# Aluminium vacancies compared by maximum shift of a host atom, defect formation energy and outward shift of the neighbours

Calculations with r2SCAN in the unnamed code give the maximum shift of a host atom, defect formation energy and outward shift of the neighbours shown here. The set holds 9 aluminium vacancies.

```
crystal	crystal structure	defect	max. shift of a host atom (Å)	defect formation energy (eV)	mean outward shift of neighbours (Å)
TiNbAl2Ru4	R-3m	Al vacancy, cell of 31 atoms	0.037	5.468	0.010
TiAl2	Cmmm	Al vacancy (site 3 of 3), cell of 35 atoms	0.052	1.923	-0.005
Al5Mo	R-3c	Al vacancy (next to 10 Al and 2 Mo), cell of 35 atoms	0.222	0.892	-0.061
Y3Ti3Al2C2	P4mm	Al vacancy (8-fold site), cell of 29 atoms	0.226	3.265	0.016
AlAs	NiAs type	Al vacancy, cell of 71 atoms	0.259	0.992	0.044
Al6InSb7	R3m	Al vacancy (site 6 of 6), cell of 41 atoms	0.262	3.035	-0.191
AlGaBi2	P3m1	Al vacancy, cell of 35 atoms	0.368	1.342	-0.317
ZnAl2Se4	I-4	Al vacancy (site 1 of 2), cell of 34 atoms	0.833	4.406	-0.424
Al2In5P5N2	Imm2	Al vacancy (next to 4 P), cell of 27 atoms	1.617	4.856	-0.433
```

Of all the crystals here, the Al vacancy in Al2In5P5N2 has the largest maximum shift of a host atom. Its value is 1.617 Å. The smallest maximum shift of a host atom is that of the Al vacancy in TiNbAl2Ru4, 0.037 Å. In most cases, the outward shift of the neighbours is smaller when the maximum shift of a host atom is larger. This is a tendency, not a law. Take the Al vacancy in AlAs and the Al vacancy in TiAl2. The Al vacancy in AlAs has the larger maximum shift of a host atom, 0.259 Å against 0.052 Å. But its outward shift of the neighbours is larger, 0.044 Å against -0.005 Å. The defects are neutral. Their energies are for atoms exchanged with the pure elements.